Overview of the change in volume per atom, gap between filled and empty levels and distance to the site's neighbours of point defects in crystals that contain oxygen

The following table contains calculated change in volume per atom, gap between filled and empty levels and distance to the site's neighbours for 8 point defects in crystals that contain oxygen. The calculations were done with r2SCAN in the unnamed code.

```
crystal,crystal structure,defect,change in volume (%),gap between filled and empty levels (eV),mean distance to neighbours (Å)
ZrSiO4,I4_1/amd,"Sb-doped, cell of 36 atoms",4.24,0.1,1.9188
Ba3V2O8,R-3m,"Hf-doped, cell of 26 atoms",2.82,0.6,1.9352
SnPb3O6,R-3,"Bi-doped, cell of 40 atoms",2.58,0.0,2.1390
MgZn4O5,R3m,8.33% Ga,0.78,0.0,1.8814
HfSn3O8,C222,"Sb-doped, cell of 48 atoms",0.74,0.0,2.0567
CaSO4,Cmcm,"Ag-doped, cell of 48 atoms",-0.31,0.5,2.4996
CaSb2O6,P-31m,"Ge-doped, cell of 72 atoms",-0.69,0.0,1.9058
Nb2O5,C2/c,12.5% V,-1.65,2.6,1.9273
```

Sb-doped ZrSiO4 and Nb2O5 with 12.5% V have nearly the same distance to the site's neighbours (1.9188 Å and 1.9273 Å), but clearly different gaps between filled and empty levels (0.1 eV and 2.6 eV). In this table I see no clear relation between the distance to the site's neighbours and the gap between filled and empty levels.